**Calculated surface energy, mean nearest-neighbour distance and maximum atomic spin moment of films with (001) faces**

For 7 films with (001) faces I computed the surface energy, mean nearest-neighbour distance and maximum atomic spin moment with r2SCAN. The calculations were carried out in the unnamed code, and the table summarizes the results.

| crystal | crystal structure | film | surface energy (J/m²) | mean nearest-neighbour distance (Å) | max. spin moment of an atom (μB) |
|---|---|---|---|---|---|
| Nb2Cu3O8(001) | P-1 | 11.5 Å | 1.01 | 1.88 | 0.7 |
| Zn2CuAs2O8(001) | P-1 | 18.8 Å | 0.38 | 1.75 | 0.7 |
| Ba2CuP2O8(001) | C2/m | 6.6 Å | 0.37 | 1.73 | 0.7 |
| LiCu2F5(001) | Cmcm | 9.7 Å | 0.35 | 1.87 | 0.8 |
| Sr2VO4(001) | I4/mmm | 12.6 Å | 0.73 | 2.11 | 0.8 |
| Ni(001) | fcc | 21.1 Å | 2.55 | 2.44 | 0.9 |
| Sr2CrO4(001) | I4/mmm | 12.5 Å | 0.70 | 2.10 | 1.7 |

In this set, the surface energy is highest for Ni(001) and lowest for LiCu2F5(001), at 2.55 J/m² and 0.35 J/m² respectively. The mean nearest-neighbour distance and the surface energy broadly go together in this table. A larger mean nearest-neighbour distance usually comes with a higher surface energy. The trend breaks down for LiCu2F5(001) relative to Zn2CuAs2O8(001). Its mean nearest-neighbour distance is larger, at 1.87 Å against 1.75 Å, but its surface energy is lower, at 0.35 J/m² against 0.38 J/m². Averaged over the 4 crystals that contain copper, the surface energy is 0.53 J/m². For the other crystals the mean is 1.33 J/m².